### Crystals of space group P3m1: effective electron mass and mean nearest-neighbour distance

We calculate the effective electron mass and mean nearest-neighbour distance of 12 crystals of space group P3m1 with PBE in the unnamed code, and the following table reports the results.

```
crystal,electron mass (mₑ),mean nearest-neighbour distance (Å)
MgZn2Cd3Se2S4,0.138,2.4739
LaY2GaO6,0.649,2.2314
Mg2Zn3CdSe5S,0.141,2.5156
MgZnTe2,0.111,2.7151
GaAlN2,0.226,1.9261
Zn3HgSeS3,0.102,2.4023
Hf2Si3C5,0.610,1.9651
Mg2Cd4Se5S,0.118,2.6170
CsScWMoO8,1.273,1.9372
AlGa2As2P,0.059,2.4359
La2Y2Al2O9,0.675,2.1546
MgZn2Ge3O6,0.439,1.9999
```

The mean nearest-neighbour distance spans a range from 1.9261 Å for GaAlN2 to 2.7151 Å for MgZnTe2. A larger mean nearest-neighbour distance tends to go with a smaller effective electron mass in this table. La2Y2Al2O9 and GaAlN2 depart from the trend. With a mean nearest-neighbour distance of 2.1546 Å, La2Y2Al2O9 exceeds GaAlN2 (1.9261 Å), yet the effective electron mass of La2Y2Al2O9, 0.675 mₑ, is larger than that of GaAlN2, 0.226 mₑ. The tendency fails again for Mg2Zn3CdSe5S and Zn3HgSeS3. Mg2Zn3CdSe5S has the larger mean nearest-neighbour distance, 2.5156 Å against 2.4023 Å, while its effective electron mass of 0.141 mₑ remains larger than the 0.102 mₑ we find for Zn3HgSeS3. A near match in mean nearest-neighbour distance between Hf2Si3C5 (1.9651 Å) and CsScWMoO8 (1.9372 Å) does not carry over to the effective electron mass, which is 0.610 mₑ for the one and 1.273 mₑ for the other.